Calculations with PET-OMat-S in UPET 0.3.1 supply the elastic constant C11, lattice parameter c, elastic constant C44 and minimum optical phonon frequency of 6 crystals of space group I-42m that contain nitrogen, and the table collects the results.

```
crystal	C11 (GPa)	c (Å)	C44 (GPa)	min. optical phonon at Γ (cm⁻¹)
AlFe6PN2	275	7.702	60.7	84.58
AlFe6AsN2	237	7.745	63.3	98.09
HfZnGa2N4	202	9.506	81.7	152.88
ZnGa2SnN4	210	9.413	117.9	157.54
BeAl2SiN4	317	8.507	191.2	368.16
Al2GaBN4	344	8.376	194.0	265.79
```

The table suggests that the elastic constant C44 follows the minimum optical phonon frequency in the same direction, so that a higher minimum optical phonon frequency generally goes along with a higher elastic constant C44. Compare BeAl2SiN4 with Al2GaBN4: BeAl2SiN4 has the higher minimum optical phonon frequency, 368.16 cm⁻¹ against 265.79 cm⁻¹, while its elastic constant C44 of 191.2 GPa is lower than the 194.0 GPa of Al2GaBN4. BeAl2SiN4 stands out with a minimum optical phonon frequency of 368.16 cm⁻¹, the highest in the table, while the minimum optical phonon frequency of AlFe6PN2, at 84.58 cm⁻¹, is the lowest.